The outward shift of the neighbours, defect formation energy and maximum shift of a host atom of tellurium vacancies

For this comparison I took 9 tellurium vacancies and calculated their outward shift of the neighbours, defect formation energy and maximum shift of a host atom with PET-OMat-S+D3(BJ), using UPET 0.3.1.

| crystal | crystal structure | defect | mean outward shift of neighbours (Å) | defect formation energy (eV) | max. shift of a host atom (Å) |
|---|---|---|---|---|---|
| Ga2TeS2 | I4_1md | Te vacancy, cell of 29 atoms | 0.10 | 2.08 | 1.50 |
| ZnTe | P6_3mc | Te vacancy (site 2 of 2), cell of 31 atoms | -0.16 | 3.15 | 1.07 |
| As2Te3 | C2/m | Te vacancy (site 2 of 3), cell of 29 atoms | 0.11 | 1.36 | 0.43 |
| Ga2In2TeSe3 | P3m1 | Te vacancy, −3% biaxial strain in the (0001) plane, cell of 31 atoms | -0.35 | 0.54 | 0.37 |
| BiSb3Te6 | – | Te vacancy (site 1 of 6), sheet, cell of 19 atoms | -0.09 | 1.32 | 0.18 |
| Bi2Te3 | – | Te vacancy (6-fold site), sheet, cell of 34 atoms | -0.07 | 1.91 | 0.18 |
| Sb2Te3 | R-3m | Te vacancy (3-fold site), +3% biaxial strain in the (0001) plane, cell of 34 atoms | 0.06 | 1.37 | 0.15 |
| W2TeS3 | P3m1 | Te vacancy, cell of 23 atoms | -0.03 | 1.87 | 0.04 |
| Mo2TeSe3 | P-3m1 | Te vacancy, cell of 35 atoms | -0.03 | 2.53 | 0.04 |

Of all the crystals in the table, the Te vacancy in As2Te3 has the largest outward shift of the neighbours, 0.11 Å. The smallest outward shift of the neighbours, -0.35 Å, belongs to the Te vacancy in Ga2In2TeSe3. I looked for a link between the outward shift of the neighbours and the defect formation energy in these crystals and did not find a clear one. The defects carry no charge, and their energies refer to atoms exchanged with the pure elements.